Results for crystals that contain aluminium: volume per atom, band gap, effective electron mass and effective hole mass

Calculations with AM05, carried out in VASP, provide the volume per atom, band gap, effective electron mass and effective hole mass of the 18 crystals that contain aluminium listed below.

```
crystal             volume per atom (Å³)  band gap (eV)  electron mass (mₑ)  hole mass (mₑ)
LuYAl2O6 (I-42m)                   9.834            3.8               0.706             1.0
AlInB2O6 (R-3)                     9.188            4.1               0.641             2.6
SrZrAl2O6 (P4/mmm)                10.008            1.7               0.600             0.8
LuYAl2O6 (P4/mmm)                  9.866            2.9               0.446             0.7
Sc2AlIn2N5 (R-3m)                 11.159            1.3               0.433             0.6
ScAlGa2O6 (R3)                     9.923            3.7               0.378             2.1
AlN (wurtzite)                    10.451            4.2               0.304             0.7
Na2AlGaS4 (I-4)                   22.896            3.2               0.304             0.7
Al3InSb2AsP (Cm)                  26.625            0.8               0.272             0.2
YScAl2N4 (P4/mmm)                 10.960            0.4               0.260             0.3
AlInSe2 (Pmn2_1)                  24.786            1.3               0.259             0.4
YAl2InN4 (Cm)                     13.436            1.5               0.227             1.6
ScAl2GaN4 (P4/mmm)                 9.410            0.7               0.206             0.3
MgAlGaSe4 (I-4)                   25.554            2.3               0.203             0.6
AlSb (wurtzite)                   29.476            1.0               0.153             0.2
AlGa2As3 (I-4m2)                  22.875            0.9               0.056             0.1
AlGa2InSb2AsP (Cm)                26.367            0.4               0.044             0.1
AlGa2Sb3 (I-4m2)                  29.025            0.4               0.026             0.1
```

A tendency is apparent: where the band gap is larger, the effective hole mass is usually larger as well. This does not hold for AlN and YAl2InN4. The band gap is 4.2 eV for AlN and 1.5 eV for YAl2InN4, whereas the effective hole mass is 0.7 mₑ for AlN and 1.6 mₑ for YAl2InN4, so that the effective hole mass of AlN is smaller. A mean effective hole mass of 1.4 mₑ is obtained for the 5 crystals that contain oxygen, against 0.5 mₑ for all others. Band gaps from AM05 are, as a rule, smaller than those measured.